Table of net spin moments per atom for crystals that contain copper

Calculations with PW91 in VASP 6.6.1 gave the net spin moments per atom of the 6 crystals that contain copper shown below. Relaxation of the structures was done separately, with PBE, before the present calculations. The mean atomic mass follows directly from each formula and is not a calculated quantity.

```
crystal     structure  mean atomic mass (u)  net moment per atom (μB)
ZnCd2CuO4        P3m1                 52.22                       0.1
CoCu            P-3m1                 61.24                       0.0
Mn3Cu3Sn2       P-6m2                 74.11                       1.0
Fe3Cu3Sn2       P-6m2                 74.45                       0.9
Ba2CuI2Cl4     I4/mmm                 81.53                       0.0
CoCuAuPt         Pmm2                128.63                       0.6
```

The data give no clear trend of mean atomic mass with net spin moment per atom.